# Calculated maximum zone-centre phonon frequency without LO shift and longitudinal speed of sound across crystals that contain mercury

Using Stillinger-Weber in LAMMPS, we calculated the maximum zone-centre phonon frequency without LO shift and longitudinal speed of sound of 8 crystals that contain mercury, and the results are listed below.

| crystal | max. phonon at Γ, no LO shift (cm⁻¹) | longitudinal speed of sound (km/s) |
|---|---|---|
| Zn2Hg3Se2S3 (R3m) | 407 | 3.98 |
| Zn7HgTe7Se (Pm) | 296 | 3.79 |
| HgS (wurtzite) | 349 | 3.62 |
| ZnCd2Hg2Se5 (Imm2) | 303 | 3.62 |
| ZnCd2HgTe4 (P-4m2) | 258 | 3.29 |
| ZnHg2Te2S (Imm2) | 406 | 3.26 |
| CdHg6Te4Se3 (R3m) | 207 | 2.95 |
| Hg4Te3Se (P3m1) | 202 | 2.82 |

Of all entries, Zn2Hg3Se2S3 has the highest longitudinal speed of sound at 3.98 km/s, and Hg4Te3Se has the lowest longitudinal speed of sound at 2.82 km/s. In most cases, the crystals with a higher maximum zone-centre phonon frequency without LO shift also show a higher longitudinal speed of sound. Exceptions exist. Take ZnHg2Te2S: its maximum zone-centre phonon frequency without LO shift, 406 cm⁻¹, is higher than that of Zn7HgTe7Se, 296 cm⁻¹. Yet its longitudinal speed of sound, 3.26 km/s, is lower than that of Zn7HgTe7Se, 3.79 km/s. These results do not show which of the crystals can be made, and some of them have only ever existed on paper.